What we had here were 16 crystals of space group I-42m, and for each of them we calculated the formation energy and density with MACE-MPA-0, using MACE.

```
crystal,formation energy (eV/atom),density (g/cm³)
Ga4GeSb2Te,-0.1651,5.243
AlNi2AgTe4,-0.1810,5.799
SrNb2PbO6,-2.4975,6.981
RbYSn2O6,-2.1350,6.239
Mn2GaAgTe4,-0.2484,5.149
SrCaRu2O6,-1.9162,5.799
ZrHf2SnO8,-3.1317,8.299
K3NbO8,-1.5505,2.872
SrCaTa2O6,-2.9877,7.486
HfCo4Ge6,-0.2926,8.668
KLaHf2O6,-3.4379,7.584
Zr2HfTiO8,-3.4656,6.521
Hf3TiO8,-3.5645,8.904
Zr2HfTiS8,-1.2347,4.459
Cu2PS4,-0.2602,3.472
Zr2HfSnO8,-3.0887,7.188
```

- Of all the crystals, Hf3TiO8 had the highest density, 8.904 g/cm³, and K3NbO8 had the lowest density, 2.872 g/cm³.
- When we lined up formation energy against density, the crystals with a higher formation energy mostly had a lower density, though not in every case.
- An exception we marked was HfCo4Ge6. Its formation energy of −0.2926 eV/atom was higher than the −3.4656 eV/atom of Zr2HfTiO8, but its density of 8.668 g/cm³ came out higher than the 6.521 g/cm³ of Zr2HfTiO8.